**Crystals of two elements, densities of states near the Fermi level**

For 17 crystals of two elements, densities of states near the Fermi level were calculated with LDA in GPAW 26.7.0, and the table gives the results. All calculations use structures relaxed with r2SCAN. The mean atomic mass column follows directly from each formula.

| crystal | structure | DOS within 0.2 eV of the Fermi level (states/eV per atom) | mean atomic mass (u) |
|---|---|---|---|
| LuBi | rock salt | 0.15 | 192.0 |
| PtSb | rock salt | 0.48 | 158.4 |
| Ta2Ni | I4/mcm | 1.03 | 140.2 |
| Hf2N | rutile | 0.43 | 123.7 |
| PtGe2 | Pnnm | 0.37 | 113.4 |
| Ge5Sn3 | Pmm2 | 0.08 | 89.9 |
| Ta3Al5 | Pmmm | 0.51 | 84.7 |
| Ti3Pd5 | P4/mmm | 0.71 | 84.5 |
| Zr2Ni | I4/mcm | 1.07 | 80.4 |
| InCu3 | P6_3/mmc | 0.31 | 76.4 |
| NiAs2 | Pnnm | 0.41 | 69.5 |
| V7Ru | I4/mmm | 1.12 | 57.2 |
| NbSi2 | P6_422 | 0.38 | 49.7 |
| NiS | NiAs type | 0.65 | 45.4 |
| RuO2 | rutile | 0.62 | 44.4 |
| Al2Ni | C2/m | 0.42 | 37.6 |
| Al5Cu | P4/mmm | 0.40 | 33.1 |

Knowing the mean atomic mass of a crystal here says little about its density of states near the Fermi level.